Results for elemental crystals: density and volume per atom

We calculate the density and volume per atom of 10 elemental crystals with r2SCAN in ABINIT, and the table below gives the results.

```
crystal  structure  density (g/cm³)  volume per atom (Å³)
Ba             fcc              3.4                 67.56
Si        P6_3/mmc              2.3                 20.12
As            Cmce              5.1                 24.26
Sn          I4/mmm              7.3                 27.18
Sb            R-3m              6.3                 31.91
As            R-3m              5.6                 22.10
Ga            Cmcm              6.4                 18.21
Ge        P6_3/mmc              5.2                 23.00
Cu          I4/mmm              9.1                 11.56
Bi            R-3m              9.4                 36.80
```

For these crystals, the volume per atom tells us little about the density: the two show no clear relation. To obtain the density, the report divides the mean atomic mass (in u) by the volume per atom (in Å³) and multiplies by 1.6605, which yields g/cm³. The volume per atom ranges from 11.56 Å³ for Cu to 67.56 Å³ for Ba.